Elemental crystals: density and volume per atom

Here are density and volume per atom for 8 elemental crystals. None of these are measured. They were calculated with revPBE in VASP.

| crystal | density (g/cm³) | volume per atom (Å³) |
|---|---|---|
| Sr (Pm-3n) | 2.50 | 58.1 |
| Bi (diamond) | 6.99 | 49.6 |
| Tl (diamond) | 7.05 | 48.1 |
| Ca (P6_3/mmc) | 1.51 | 44.1 |
| Na (Pm-3n) | 0.96 | 39.7 |
| Li (I4_1/amd) | 0.55 | 20.9 |
| V (diamond) | 4.36 | 19.4 |
| Mn (Pm-3m) | 7.51 | 12.1 |

Is density related to volume per atom in this table? Not in any clear way. Mean atomic mass divided by volume per atom gives the density. If the mass is in u and the volume in Å³, the factor 1.6605 converts the result to g/cm³. The density ranges from 0.55 g/cm³ for Li to 7.51 g/cm³ for Mn. Keep in mind that revPBE usually overestimates volumes a little. The densities are therefore a little low.